# Point defects in crystals that contain tellurium compared by distance to the site's neighbours and change in volume per atom

Each of the 13 point defects in crystals that contain tellurium in the table has its distance to the site's neighbours and change in volume per atom listed, as calculated with MACE-MPA-0+D3(BJ) in MACE.

| crystal | crystal structure | defect | mean distance to neighbours (Å) | change in volume (%) |
|---|---|---|---|---|
| ZnCdTe2 | R3m | 14.3% Al | 2.63 | −2.001 |
| MgZnCd2Te4 | I-4 | Al-doped, cell of 32 atoms | 2.67 | −1.746 |
| ZnTe | wurtzite | Cl-doped, cell of 36 atoms | 2.73 | −1.031 |
| ZnSnTe2 | R3m | Cu-doped, cell of 28 atoms | 2.53 | −0.815 |
| GaInTeSe | Cm | Sb-doped, cell of 32 atoms | 2.74 | −0.546 |
| Mo4Te3Se2S3 | P3m1 | Re-doped, cell of 36 atoms | 2.62 | −0.343 |
| InTe | P6_3/mmc | Pb-doped, cell of 32 atoms | 2.92 | 0.227 |
| As2Te3 | R-3m | Pb-doped, cell of 35 atoms | 2.95 | 0.254 |
| W4Te3S5 | Cm | Ta-doped, cell of 24 atoms | 2.50 | 0.610 |
| WTeSe | P-6m2 | Nb-doped, cell of 24 atoms | 2.76 | 0.870 |
| Al4TeSe2S | P3m1 | Sb-doped, cell of 32 atoms | 2.62 | 1.030 |
| GeTe2O6 | P2_1/c | Cl-doped, cell of 36 atoms | 2.56 | 1.839 |
| MoTeS | P6_3mc | Sb-doped, cell of 24 atoms | 2.82 | 3.070 |

We see no clear relation between the change in volume per atom and the distance to the site's neighbours here. The distance to the site's neighbours ranges from 2.50 Å for Ta-doped W4Te3S5 up to 2.95 Å for Pb-doped As2Te3.